### Worked example: band gaps of crystals that contain sulfur

Here we look at 6 crystals that contain sulfur. Their band gaps were calculated with MS1, using VASP, and are collected in the table. The structures were not relaxed with the same method: that step was done earlier with r2SCAN+rVV10. The mean atomic mass is taken from the formula, not computed in the calculations.

| crystal | band gap (eV) | mean atomic mass (u) |
|---|---|---|
| Ta4TeS7 (R3m) | 0.00 | 89.7 |
| H2SeC6S2I2 (P-1) | 0.00 | 36.2 |
| W4TeS7 (R3m) | 1.25 | 90.6 |
| H2C9S2I2N2 (P-1) | 1.69 | 26.8 |
| Sn4TeS7 (R3m) | 0.33 | 68.9 |
| Mo4TeS7 (R3m) | 1.09 | 61.3 |

With mean atomic masses of 89.7 u and 90.6 u, Ta4TeS7 and W4TeS7 are close in mean atomic mass, but their band gaps (0.00 eV and 1.25 eV) are not. In this table, the mean atomic mass and the band gap show no clear relation.